# Calculated mean nearest-neighbour distance, formation energy and density of crystals that contain nitrogen

We calculated the mean nearest-neighbour distance, formation energy and density of 8 crystals that contain nitrogen. The method was r2SCAN, and the runs were done in the unnamed plane-wave code. One column is different. The mean atomic mass comes from the formula, not from the calculations.

| crystal | structure | mean nearest-neighbour distance (Å) | formation energy (eV/atom) | density (g/cm³) | mean atomic mass (u) |
|---|---|---|---|---|---|
| TiTa2NbN4 | Pmm2 | 2.20 | -1.39 | 11.001 | 69.84 |
| AlIn3AsN3 | P3m1 | 2.12 | -0.23 | 5.936 | 61.05 |
| Ga3InAsPN2 | Cm | 2.10 | -0.28 | 5.609 | 57.24 |
| Nb2CN | P-6m2 | 2.20 | -0.97 | 8.047 | 52.96 |
| Ga4PN3 | P3m1 | 1.99 | -0.40 | 5.483 | 43.99 |
| V2CN | P-6m2 | 1.97 | -0.87 | 5.215 | 31.98 |
| Al4PN3 | P3m1 | 1.94 | -1.14 | 3.011 | 22.62 |
| B4PN3 | P3m1 | 1.61 | -0.65 | 3.342 | 14.53 |

Does the formation energy follow the mean nearest-neighbour distance? In this table, not in any clear way. The mean nearest-neighbour distance of Ga4PN3 is 1.99 Å. That of V2CN is 1.97 Å, nearly the same. But their formation energy values, -0.40 eV/atom and -0.87 eV/atom, are clearly apart.